### Table of maximum zone-centre phonon frequency without LO shift, bulk modulus and Poisson's ratio for crystals of space group C2/m

For 11 crystals of space group C2/m, we calculated the maximum zone-centre phonon frequency without LO shift, bulk modulus and Poisson's ratio with PET-OMAD-S in UPET, and the results are listed in the table. Unlike the other columns, the mean atomic mass needs no calculation, since the formula alone fixes it.

```
crystal    max. phonon at Γ, no LO shift (cm⁻¹)  bulk modulus (GPa)  Poisson's ratio  mean atomic mass (u)
TiNbAl6                                  335.65                 107            0.181                    38
TaW3Si8                                  407.80                 205            0.195                    80
ZrTiSn2S8                                336.19                  39            0.235                    53
Hf6CN5                                   645.45                 262            0.240                    96
ZrHf5N6                                  567.45                 261            0.254                    89
LaSc6GaN8                                637.26                 181            0.255                    37
HfTiN2                                   632.01                 264            0.261                    64
K4AlAgSn2                                363.93                  15            0.265                    66
AlGaS3                                   399.67                  77            0.270                    39
GaInS3                                   372.03                  61            0.324                    56
Mg2PdPt                                  356.91                 114            0.350                    88
```

If we sort the table by Poisson's ratio, Mg2PdPt comes out on top with 0.350 and TiNbAl6 at the bottom with 0.181. Knowing the Poisson's ratio of a crystal here tells you little about its bulk modulus. The 3 crystals that contain titanium have a mean Poisson's ratio of 0.226. For the others the mean is 0.269. Keep in mind that such calculations say nothing about whether every one of these crystals can actually be made, and some are known only on paper.